Volume per atom, density and formation energy for a set of crystals that contain silver

For 8 crystals that contain silver, the table gives the volume per atom, density and formation energy as calculated with r2SCAN in the unnamed plane-wave code.

| crystal | volume per atom (Å³) | density (g/cm³) | formation energy (eV/atom) |
|---|---|---|---|
| LiAl2AgTe4 (I-4) | 30.4 | 4.6 | −0.6504 |
| SrAgGe3 (I4mm) | 22.0 | 6.3 | −0.2762 |
| AgSn (R-3m) | 21.8 | 8.6 | 0.1294 |
| Al3Ag (P6_3/mmc) | 17.9 | 4.4 | 0.2368 |
| GaAg6Sn (P-6m2) | 17.9 | 9.7 | 0.0283 |
| Al2AgAu (P-1) | 16.9 | 8.8 | −0.2127 |
| Al4AgAu2Pt (P2_1) | 16.8 | 9.9 | −0.4837 |
| AgAu2Pt3 (C2) | 16.3 | 18.5 | 0.0154 |

In most cases, a crystal whose density is higher has a smaller volume per atom. An exception: SrAgGe3, with a higher density than Al3Ag (6.3 g/cm³ against 4.4 g/cm³), has a volume per atom of 22.0 Å³, which is larger than the 17.9 Å³ of Al3Ag. Density equals mean atomic mass over volume per atom. For SrAgGe3 the volume per atom is larger than for Al3Ag, but the mean atomic mass is also larger, 82.7 u against 47.2 u, and by a greater factor. Hence SrAgGe3 is the denser crystal. In the table, LiAl2AgTe4 has the largest volume per atom, at 30.4 Å³, and AgAu2Pt3 has the smallest volume per atom, at 16.3 Å³. Averaged over the 3 crystals that contain gold, the volume per atom is 16.7 Å³. Averaged over the others, it is 22.0 Å³.